### A comparison of Debye temperature and density in crystals of three elements

This section looks at 16 crystals of three elements. For each of them, the Debye temperature and density were calculated with MACE-MPA-0, using MACE 0.3.16.

```
crystal            elastic Debye temperature (K)  density (g/cm³)
Al3InSe4 (Pm-3m)                           256.1             4.82
Al5CoIr (Cm)                               360.7             6.43
Na5InGe2 (P2_1/m)                          206.0             2.75
Sc3InN (Pm-3m)                             505.6             4.88
InAgSn2 (P-6m2)                            118.0             7.06
LiMg2Ga (Heusler)                          309.5             2.81
AlIn3Se4 (Pm-3m)                           201.9             5.74
Cu2GeTe3 (Cm)                              169.6             5.77
AgIrGe2 (Pmn2_1)                           242.7            10.79
MnCrO4 (P2_1/m)                            532.2             4.45
TaCrH (Amm2)                               391.9            12.23
SiGe4C5 (Cm)                               592.4             5.21
W3Mo5N8 (P-6m2)                            661.8            11.96
Zn4CdS5 (I-4m2)                            307.2             4.16
Zr3GeSn2 (Cm)                              255.8             7.37
FeCo3Pt4 (P-4m2)                           345.1            15.36
```

Among these crystals, the density is highest for FeCo3Pt4 (15.36 g/cm³) and lowest for Na5InGe2 (2.75 g/cm³). For this set of crystals, the Debye temperature does not follow the density in any obvious way. Al3InSe4 and Sc3InN are almost equal in density, at 4.82 g/cm³ and 4.88 g/cm³, yet they differ clearly in Debye temperature, which is 256.1 K for Al3InSe4 and 505.6 K for Sc3InN.